Calculated maximum shift of a host atom and density of states near the Fermi level of germanium vacancies

For 16 germanium vacancies, the maximum shift of a host atom and density of states near the Fermi level given here were calculated with PBEsol, using the unnamed plane-wave code.

```
crystal     crystal structure                                       defect  max. shift of a host atom (Å)  DOS within 0.4 eV of the Fermi level (states/eV per atom)
SiGe                     C2/c                 Ge vacancy, cell of 31 atoms                          1.188                                                       0.22
SiGe6Sn                   R3m   Ge vacancy (site 6 of 6), cell of 31 atoms                          0.681                                                       0.19
SiGe2C                   P3m1   Ge vacancy (next to 1 C), cell of 31 atoms                          0.586                                                       0.16
Ge11Pb                   P3m1  Ge vacancy (site 5 of 11), cell of 47 atoms                          0.543                                                       0.18
SiGeSn                   P3m1  Ge vacancy (next to 4 Sn), cell of 23 atoms                          0.529                                                       0.32
Si3Ge7C4                  R3m   Ge vacancy (site 5 of 7), cell of 41 atoms                          0.438                                                       0.19
Ge9Sn                     R3m   Ge vacancy (site 7 of 9), cell of 29 atoms                          0.429                                                       0.24
Si2GeSnC2               I-4m2                 Ge vacancy, cell of 53 atoms                          0.426                                                       0.14
Sr2Ni2SiGe               Pmm2                 Ge vacancy, cell of 23 atoms                          0.272                                                       0.73
W4Si5Ge3                   Cm   Ge vacancy (site 1 of 3), cell of 35 atoms                          0.225                                                       0.29
W5Si6Ge4                   Cm   Ge vacancy (site 2 of 4), cell of 29 atoms                          0.190                                                       0.32
MoSiGe                   I4mm                 Ge vacancy, cell of 26 atoms                          0.184                                                       0.39
GeSnAsP                    Cm                 Ge vacancy, cell of 35 atoms                          0.174                                                       0.34
HfZn2Ge                P4/mmm                 Ge vacancy, cell of 31 atoms                          0.135                                                       0.33
RhGe                     Pnma                 Ge vacancy, cell of 31 atoms                          0.108                                                       0.50
CeMn2Ge2               I4/mmm                 Ge vacancy, cell of 24 atoms                          0.085                                                       1.74
```

Taken as a whole, the data suggest that a larger maximum shift of a host atom is usually accompanied by a lower density of states near the Fermi level. The Ge vacancy in SiGe and the Ge vacancy in Si2GeSnC2 illustrate that the relation is not strict: the Ge vacancy in SiGe has the larger maximum shift of a host atom of the two (1.188 Å against 0.426 Å), yet the higher density of states near the Fermi level (0.22 states/eV per atom against 0.14 states/eV per atom). Of all entries, the density of states near the Fermi level is highest for the Ge vacancy in CeMn2Ge2 and lowest for the Ge vacancy in Si2GeSnC2, the values being 1.74 states/eV per atom and 0.14 states/eV per atom respectively.